**Computed densities of states near the Fermi level for a set of crystals that contain nickel**

The table below collects the calculated densities of states near the Fermi level of 9 crystals that contain nickel, obtained with revPBE in GPAW 26.7.0. Prior to the calculations, PBE was used to relax the crystal structures. Only the mean atomic mass was not calculated, since it follows directly from the formula.

```
crystal	DOS within 0.2 eV of the Fermi level (states/eV per atom)	mean atomic mass (u)
Mn2NiAuAs2 (R3m)	0.24	85.9
NiSi (Pnma)	0.28	43.4
NiGe (Pnma)	0.30	65.7
NiSi (P2_13)	0.34	43.4
Co2Ni2Si3Ge (Pm)	0.38	49.0
NiGe (zinc blende)	0.54	65.7
In2Ni3Au (P-3m1)	0.56	100.4
Ni2Ge (P6_3/mmc)	0.63	63.3
CoNiPdRu (Pmmm)	1.24	81.3
```

Across these crystals, the mean atomic mass does not follow the density of states near the Fermi level in any evident way.